Here are 14 films that contain nitrogen, each with its surface energy and mean nearest-neighbour distance as calculated using PET-OMAD-S in UPET.

| crystal | crystal structure | film | surface energy (J/m²) | mean nearest-neighbour distance (Å) |
|---|---|---|---|---|
| ScBN2(001) | C2/m | 9.8 Å | 0.276 | 1.692 |
| Nb3N5(001) | Cmcm | 5.2 Å | 1.774 | 1.925 |
| GaIn3N4(11-20) | R3m | 3.4 Å | 1.181 | 1.968 |
| Al2PN(10-10) | R-3m | 4.6 Å | 0.952 | 2.008 |
| Ti3VCN(100) | Imm2 | 4.1 Å | 2.198 | 2.012 |
| TiVW2N2(100) | Imm2 | 6.3 Å | 1.901 | 2.020 |
| ScAlGaN3(010) | C2/c | 9.3 Å | 1.852 | 2.023 |
| Ti2N(100) | rutile | 9.8 Å | 2.514 | 2.037 |
| TaNbCN(11-20) | P3m1 | 4.5 Å | 3.076 | 2.043 |
| ZrHfN2(11-20) | P-6m2 | 4.7 Å | 2.549 | 2.086 |
| NbMoN2(11-20) | P-6m2 | 8.7 Å | 2.389 | 2.096 |
| Li2SnN2(10-11) | P-3m1 | 5.1 Å | 0.786 | 2.109 |
| TiNbN2(001) | I4_1/amd | 10.7 Å | 1.050 | 2.109 |
| ScN(001) | rock salt | 20.1 Å | 1.360 | 2.206 |

There is no obvious pattern linking the surface energy to the mean nearest-neighbour distance in this set.